### Results for crystals of 5 elements: Young's modulus, mean nearest-neighbour distance and bulk modulus

This table collects our PET-OMat-S results for the Young's modulus, mean nearest-neighbour distance and bulk modulus of 15 crystals of 5 elements. We run all calculations in UPET 0.3.1.

<table>
<tr><th>crystal</th><th>Young's modulus (GPa)</th><th>mean nearest-neighbour distance (Å)</th><th>bulk modulus (GPa)</th></tr>
<tr><td>HfTiNbVN4 (P2/m)</td><td>343.4</td><td>2.1772</td><td>257</td></tr>
<tr><td>Sc6Al3GaIn2N12 (P-1)</td><td>287.6</td><td>2.1694</td><td>201</td></tr>
<tr><td>Ni2PtRuSi2Ge2 (P1)</td><td>162.5</td><td>2.3753</td><td>157</td></tr>
<tr><td>Nb3Ni3Si2GeSn (Pm)</td><td>142.6</td><td>2.4037</td><td>149</td></tr>
<tr><td>Zr2Ni4PdIrSi8 (Pm)</td><td>146.0</td><td>2.3817</td><td>145</td></tr>
<tr><td>Ni4CuAgSnSb (I-4m2)</td><td>92.3</td><td>2.5906</td><td>136</td></tr>
<tr><td>AlGa3SbAsP2 (Aem2)</td><td>97.4</td><td>2.4357</td><td>63</td></tr>
<tr><td>Al2GaBSb2As2 (Cm)</td><td>95.3</td><td>2.3584</td><td>62</td></tr>
<tr><td>Al3In3SbAs2P3 (Pm)</td><td>78.4</td><td>2.5019</td><td>58</td></tr>
<tr><td>AlGaIn3As4P (Cm)</td><td>77.5</td><td>2.5194</td><td>55</td></tr>
<tr><td>Zn4Be2Te2Se3S (Cm)</td><td>73.3</td><td>2.3745</td><td>55</td></tr>
<tr><td>Ca3Ag2AuSb2P (Pm)</td><td>68.8</td><td>2.8504</td><td>55</td></tr>
<tr><td>Al3In3Sb2AsP3 (Pmm2)</td><td>73.2</td><td>2.5241</td><td>55</td></tr>
<tr><td>CuAgHgGeSe4 (Ama2)</td><td>34.5</td><td>2.4728</td><td>47</td></tr>
<tr><td>Ca8SbAsP2I4 (P-1)</td><td>44.2</td><td>3.0106</td><td>29</td></tr>
</table>

Of all entries, Ca8SbAsP2I4 shows the largest mean nearest-neighbour distance (3.0106 Å) and Sc6Al3GaIn2N12 the smallest mean nearest-neighbour distance (2.1694 Å). In most cases, a larger mean nearest-neighbour distance goes with a lower Young's modulus. Ni4CuAgSnSb and CuAgHgGeSe4 go against this tendency: Ni4CuAgSnSb has the larger mean nearest-neighbour distance (2.5906 Å against 2.4728 Å), yet its Young's modulus is higher, 92.3 GPa against 34.5 GPa.